## Table: ionisation energy, band gap and electron affinity for films that contain cadmium

This page gives calculated ionisation energy, band gap and electron affinity for 9 films that contain cadmium. The calculations were done in GPAW 26.7.0 at the HSE06@PBE level. These calculations start from structures that had already been relaxed with r2SCAN.

```
crystal            crystal structure   film  ionisation energy (eV)  band gap (eV)  electron affinity (eV)
Cd2SeS(10-10)                 P6_3mc  7.3 Å                    6.28            1.9                     4.4
ZnCdTe2(11-20)                  P3m1  4.4 Å                    6.11            3.2                     2.9
MgCdSeS(11-20)                  P3m1  6.3 Å                    6.79            3.3                     3.5
CdGeO3(11-20)                   R-3c  5.3 Å                    7.42            2.7                     4.7
CdZnS2(11-20)                   P3m1  7.9 Å                    6.86            3.1                     3.7
CdF2(111)                   fluorite  9.3 Å                    9.89            5.2                     4.6
ZnCdSe2(11-20)                   R3m  4.1 Å                    6.44            3.0                     3.4
ZnCd2TeSe2(11-20)               P3m1  4.4 Å                    6.17            2.8                     3.4
CdPbSe2(10-10)                P6_3mc  3.7 Å                    5.52            1.9                     3.6
```

There is a rough trend that the electron affinity is larger where the ionisation energy is higher. ZnCdSe2(11-20) and CdPbSe2(10-10) go the other way. Although the ionisation energy of ZnCdSe2(11-20) (6.44 eV) is higher than that of CdPbSe2(10-10) (5.52 eV), the electron affinity of ZnCdSe2(11-20) (3.4 eV) is smaller than that of CdPbSe2(10-10) (3.6 eV). Likewise, MgCdSeS(11-20) has the higher ionisation energy when set against Cd2SeS(10-10) (6.79 eV and 6.28 eV), yet its electron affinity is smaller, with 3.5 eV for MgCdSeS(11-20) and 4.4 eV for Cd2SeS(10-10). For Cd2SeS(10-10) and ZnCd2TeSe2(11-20) the ionisation energy is nearly the same (6.28 eV vs. 6.17 eV), but the electron affinity differs noticeably (4.4 eV vs. 3.4 eV). The highest ionisation energy in the table belongs to CdF2(111) (9.89 eV), the lowest ionisation energy to CdPbSe2(10-10) (5.52 eV). Crystals that contain selenium (5 of them) have a mean ionisation energy of 6.24 eV, compared with 7.57 eV for the others.